### Minimum direct gaps across a set of crystals of space group P3m1 that contain oxygen

For 10 crystals of space group P3m1 that contain oxygen we list here the minimum direct gaps, which were obtained from calculations with PBEsol, carried out in CP2K 2026.2. Before these calculations were made, the structures had been relaxed with a different method, PBE. The column of mean atomic masses is derived from the formulae and does not depend on the calculations.

```
crystal,minimum direct gap (eV),mean atomic mass (u)
MgZnO2,1.5,30.42
Ca2MgCdO4,1.4,35.11
MgZn5O6,0.8,37.27
LaAlO3,2.4,42.78
WMoTeO9,1.5,45.95
LaScO3,3.6,46.37
Ba2SrZr2SnO9,4.0,53.83
LaYO3,4.4,55.16
La2LuYO6,4.1,63.77
LaLuO3,4.2,72.38
```

The largest minimum direct gap in the table belongs to LaYO3 and the smallest to MgZn5O6, the two values being 4.4 eV and 0.8 eV. The mean atomic mass and the minimum direct gap tend to go together: where the mean atomic mass is higher, the minimum direct gap is mostly larger as well. Compare MgZn5O6 and MgZnO2. Although the mean atomic mass of MgZn5O6 is higher (37.27 u against 30.42 u), its minimum direct gap (0.8 eV) is smaller than the 1.5 eV of MgZnO2. WMoTeO9, with a mean atomic mass of 45.95 u, and LaScO3, with 46.37 u, are hardly to be told apart by this measure, but their minimum direct gaps, 1.5 eV and 3.6 eV, are clearly different.